### Table of volumes per atom for crystals that contain sulfur

The table below gives calculated volumes per atom for 7 crystals that contain sulfur, obtained with r2SCAN+D3(BJ) as implemented in VASP 6.6.1. The column giving mean atomic mass is obtained from each formula and is not an outcome of the calculations.

```
crystal	structure	volume per atom (Å³)	mean atomic mass (u)
PbS	CsCl type	23.63	120
PbS	rock salt	26.25	120
CdS	wurtzite	25.13	72
MoS2	P6_3/mmc	17.89	53
TiS2	CdI2 type	19.07	37
BeS	zinc blende	14.26	21
PH12C6SN3	R3m	8.73	8
```

PbS (rock salt) has the largest volume per atom of all entries, at 26.25 Å³. At the other end is PH12C6SN3, with 8.73 Å³. Crystals with a higher mean atomic mass generally also have a larger volume per atom, although the pattern is not without exceptions. One counter-example is PbS (CsCl type), whose mean atomic mass of 120 u is higher than the 72 u of CdS. Even so, its volume per atom is smaller, at 23.63 Å³ compared with 25.13 Å³.